For 15 elemental crystals, the density of states near the Fermi level, elastic constant C11, density and mean nearest-neighbour distance were computed at the PBE level with CP2K 2026.2. The results are collected in the table. PBE usually gives volumes slightly above the measured values. The densities are accordingly slightly too low.

\begin{tabular}{lrrrrr}
\hline
crystal & structure & DOS within 0.2 eV of the Fermi level (states/eV per atom) & C11 (GPa) & density (g/cm³) & mean nearest-neighbour distance (Å) \\
\hline
Lu & fcc & 1.561 & 68 & 10.0 & 3.451 \\
Sn & I4/mmm & 0.545 & 52 & 6.9 & 3.358 \\
Mg & bcc & 0.380 & 28 & 1.7 & 3.127 \\
Sn & Pm-3m & 0.602 & 101 & 6.5 & 3.111 \\
In & Pm-3m & 0.578 & 72 & 6.4 & 3.103 \\
Li & fcc & 0.481 & 16 & 0.6 & 3.086 \\
Ga & I4/mmm & 0.398 & 56 & 6.0 & 2.992 \\
Sb & R-3m & 0.066 & 87 & 6.3 & 2.958 \\
Au & fcc & 0.293 & 163 & 18.3 & 2.934 \\
Au & hcp & 0.316 & 189 & 18.3 & 2.908 \\
Sn & diamond & 0.080 & 55 & 5.3 & 2.891 \\
Sn & P6\_3/mmc & 0.050 & 66 & 5.3 & 2.886 \\
Tc & fcc & 1.131 & 434 & 11.1 & 2.747 \\
Ir & hcp & 1.196 & 619 & 22.0 & 2.729 \\
Fe & hcp & 1.280 & 549 & 9.0 & 2.414 \\
\hline
\end{tabular}

The elastic constant C11 ranges from 16 GPa for Li to 619 GPa for Ir. The elastic constant C11 is mostly higher where the density is higher. Against this trend, the elastic constant C11 of Lu (68 GPa) is lower than that of Sn (Pm-3m) (101 GPa), even though the density of Lu (10.0 g/cm³) is higher than that of Sn (Pm-3m) (6.5 g/cm³).